Below are 14 crystals that contain chromium with their band gap on the k-point mesh and maximum atomic spin moment. The values come from calculations with r2SCAN, run in VASP 6.6.1. The geometries come from an earlier relaxation with PBE+U. Zero stands for any gap under 0.1 eV. The mean atomic mass comes from the chemical formula, not from the calculations.

| crystal | mean atomic mass (u) | gap on the k-point mesh (eV) | max. spin moment of an atom (μB) |
|---|---|---|---|
| MnCrSnO4 (P2_12_12_1) | 41 | 0.00 | 4.5 |
| SrCr2Bi2O7 (C2) | 60 | 1.55 | 2.8 |
| Mn2CrFe3O8 (R-3m) | 33 | 0.44 | 4.3 |
| CrTlSi2O6 (C222) | 41 | 0.86 | 2.8 |
| MgCrTl2F7 (Ima2) | 56 | 2.68 | 2.9 |
| SrCr2Co2O8 (R-3) | 34 | 0.14 | 3.0 |
| CrNi6O8 (R-3m) | 35 | 0.00 | 2.3 |
| ZnCrCd3O6 (Cc) | 50 | 0.38 | 2.1 |
| NaCrFeO4 (P4_322) | 28 | 0.00 | 4.0 |
| Ca3CrNiO6 (C2/c) | 30 | 0.20 | 2.8 |
| Mn4CrGaO7 (P6_3/mmc) | 35 | 0.29 | 4.4 |
| Cr2Co3BiO8 (R-3m) | 44 | 0.00 | 2.7 |
| BaCr7O12 (Im-3) | 35 | 0.00 | 3.0 |
| Ba5Cr2BiO10 (I4/mmm) | 64 | 0.00 | 2.5 |

In this table, the band gap on the k-point mesh does not clearly track the mean atomic mass.

These calculations do not tell whether each crystal can be made. Some of them exist only on paper.